Calculated band gap and density for crystals that contain oxygen

The table lists the band gap and density of 10 crystals that contain oxygen, calculated with PBE in Quantum ESPRESSO 7.5.

\begin{tabular}{lrr}
\hline
crystal & band gap (eV) & density (g/cm³) \\
\hline
WTeO6 (P4/mmm) & 0.00 & 6.012 \\
VPbSO2 (P4/mmm) & 0.00 & 7.126 \\
RhIrO4 (Cmmm) & 0.00 & 9.184 \\
LaV2AgO6 (P4/mmm) & 0.00 & 6.474 \\
NbVW2O8 (Cmm2) & 0.00 & 7.875 \\
Sr2HgB2O6 (R-3m) & 1.18 & 5.496 \\
K4I2O (I4/mmm) & 1.29 & 2.820 \\
HfSiN2O (Cm) & 3.21 & 5.736 \\
LaAsO4 (I4\_1/amd) & 3.76 & 4.954 \\
Al3GaO6 (R32) & 4.58 & 4.518 \\
\hline
\end{tabular}

The band gap mostly decreases as the density increases, with some exceptions. One exception is LaAsO4 compared with K4I2O. Its density of 4.954 g/cm³ exceeds the 2.820 g/cm³ of K4I2O, while its band gap of 3.76 eV is larger than the 1.29 eV of K4I2O. Crystals that contain vanadium, 3 in total, average 7.158 g/cm³ in density, compared with 5.531 g/cm³ for the remaining ones.

The calculations say nothing about whether all of these crystals can be made, and some of them exist only on paper.